# Table of distance to the site's neighbours and change in volume per atom for point defects in crystals that contain arsenic

The table lists distance to the site's neighbours and change in volume per atom for 7 point defects in crystals that contain arsenic, calculated with PBEsol in Quantum ESPRESSO.

```
crystal,crystal structure,defect,mean distance to neighbours (Å),change in volume (%)
GaIn3As4,R3m,16.7% Zn,2.4772,-3.37
B3As2P,Imm2,"S-doped, cell of 30 atoms",1.9955,-1.26
InAs,zinc blende,"Ag-doped, cell of 32 atoms",2.5230,-1.03
Ga4As3N,Cm,16.7% Ge,2.4599,-0.25
Zr2NiAs2,P6_3/mmc,25% Sc,2.8278,0.23
Ga3In3As5P,Pmm2,20% S,2.5495,0.34
GaInAsP,P3m1,25% Sn,2.6888,2.51
```

The change in volume per atom ranges from -3.37 % for GaIn3As4 with 16.7% Zn to 2.51 % for GaInAsP with 25% Sn. The distance to the site's neighbours and the change in volume per atom tend to increase together across the table.

GaIn3As4 with 16.7% Zn and S-doped B3As2P go against this: GaIn3As4 with 16.7% Zn has the larger distance to the site's neighbours (2.4772 Å against 1.9955 Å), yet its change in volume per atom is smaller, -3.37 % against -1.26 %. The distance to the site's neighbours barely differs between GaIn3As4 with 16.7% Zn (2.4772 Å) and Ga4As3N with 16.7% Ge (2.4599 Å). The change in volume per atom does: -3.37 % against -0.25 %. The 3 crystals that contain phosphorus have a mean change in volume per atom of 0.53 %, the others one of -1.10 %.